Below are calculated maximum zone-centre phonon frequency without LO shift and mean nearest-neighbour distance for 10 crystals of two elements. The values come from MACE-MPA-0 calculations run in MACE 0.3.16. Unlike the other columns, the mean atomic mass does not come from the calculations but from the formula.

```
crystal             max. phonon at Γ, no LO shift (cm⁻¹)  mean nearest-neighbour distance (Å)  mean atomic mass (u)
W4N3 (I4/mmm)                                     560.62                                 2.14                 111.1
Si3Ge (P-4m2)                                     397.10                                 2.38                  39.2
AuO2 (fluorite)                                   389.03                                 2.18                  76.3
Co2Cu (I4/mcm)                                    369.94                                 2.25                  60.5
TaAl12 (Im-3)                                     314.06                                 2.75                  38.8
Ti3Al (P6_3/mmc)                                  266.72                                 2.83                  42.6
CoCu (Cmmm)                                       249.30                                 2.44                  61.2
AlIr3 (Cu3Au type)                                206.05                                 2.73                 150.9
Na3P (Fm-3m)                                      204.06                                 3.04                  25.0
NiAg3 (Cu3Au type)                                170.90                                 2.84                  95.6
```

Where the maximum zone-centre phonon frequency without LO shift is higher, the mean nearest-neighbour distance is usually smaller. TaAl12 and CoCu do not follow this: TaAl12 has the higher maximum zone-centre phonon frequency without LO shift (314.06 cm⁻¹ against 249.30 cm⁻¹), but its mean nearest-neighbour distance is larger (2.75 Å against 2.44 Å). In the table, NiAg3 has the lowest maximum zone-centre phonon frequency without LO shift, 170.90 cm⁻¹, and W4N3 the highest, 560.62 cm⁻¹.